The following table collects calculated values of the change in volume per atom and maximum atomic spin moment for 13 point defects in crystals that contain zirconium. Each value was obtained with r2SCAN, as implemented in the unnamed plane-wave code.

```
crystal      crystal structure                      defect  change in volume (%)  max. spin moment of an atom (μB)
La4Zr3HfO14               R-3m   F-doped, cell of 44 atoms                 -0.10                             0.086
Zr3GeO8                   Cmmm   N-doped, cell of 24 atoms                  1.05                             0.625
ZrO2                    P2_1/c                      25% Lu                  2.84                             0.310
ZrTi3O8                   C222   N-doped, cell of 36 atoms                  0.34                             0.611
ZrCdSeC                   P3m1  Ta-doped, cell of 36 atoms                 -0.78                             0.134
SrZrO3                    Pnma  In-doped, cell of 40 atoms                  0.28                             0.122
ZrSiO4                I4_1/amd  Ta-doped, cell of 48 atoms                 -0.39                             0.565
BaZrO3        cubic perovskite                     8.33% P                  8.40                             0.481
ZrZnF6                   Fm-3m                     4.17% O                  0.39                             0.791
Ba2ZrO4                 I4/mmm   P-doped, cell of 35 atoms                  5.02                             0.459
ZrSeF2                  P4/mmm  Nb-doped, cell of 32 atoms                 -0.51                             0.607
ZrOs                 CsCl type                    12.5% Co                 -0.54                             1.593
Zr3Hf3N4O6                  Cm                     11.1% V                 -1.14                             0.837
```

The change in volume per atom does not follow the maximum atomic spin moment in any evident way. The maximum atomic spin moment ranges from 0.086 μB for F-doped La4Zr3HfO14 to 1.593 μB for ZrOs with 12.5% Co.